## Band gaps of crystals that contain titanium, calculated

The table gives band gaps of 17 crystals that contain titanium. These are calculated values, obtained with TASK in GPAW. Before these calculations, the structures were relaxed with PBE. Mean atomic mass is included for reference. It is derived from the formula alone.

| crystal | structure | mean atomic mass (u) | band gap (eV) |
|---|---|---|---|
| BaSrTi2O6 | Fm-3m | 42 | 2.53 |
| Ti2NiPtSi2 | P-4m2 | 68 | 0.67 |
| Ti4SeS7 | R3m | 41 | 0.26 |
| MgTi2GeO6 | R3 | 29 | 2.07 |
| Ba2Ti3PbO9 | P3m1 | 51 | 3.35 |
| SrTiO3 | cubic perovskite | 37 | 2.61 |
| MgTiO3 | R-3 | 24 | 4.45 |
| HfTiPb2O6 | Fm-3m | 74 | 3.31 |
| PbTiO3 | Amm2 | 61 | 2.95 |
| ZrTiPb2O6 | R3m | 65 | 3.51 |
| TiSiC2 | R3m | 25 | 1.86 |
| Zr2HfTiO8 | I-42m | 45 | 4.28 |
| BaTiO3 | R-3 | 47 | 4.31 |
| Ba2SrTi3O9 | P-3m1 | 43 | 2.50 |
| Ba2TiSnO6 | P4mm | 54 | 3.20 |
| Ti4Ni3PtSi4 | P-43m | 56 | 0.61 |
| TiPbTeO2 | P4/mmm | 83 | 0.00 |

Knowing the mean atomic mass of a crystal in this table does not help predict its band gap. MgTiO3 has the largest band gap in the table, at 4.45 eV. TiPbTeO2 has the smallest, at 0.00 eV. Grouped by whether they contain oxygen: mean band gap is 3.01 eV for the 13 that do and 0.85 eV for those that do not.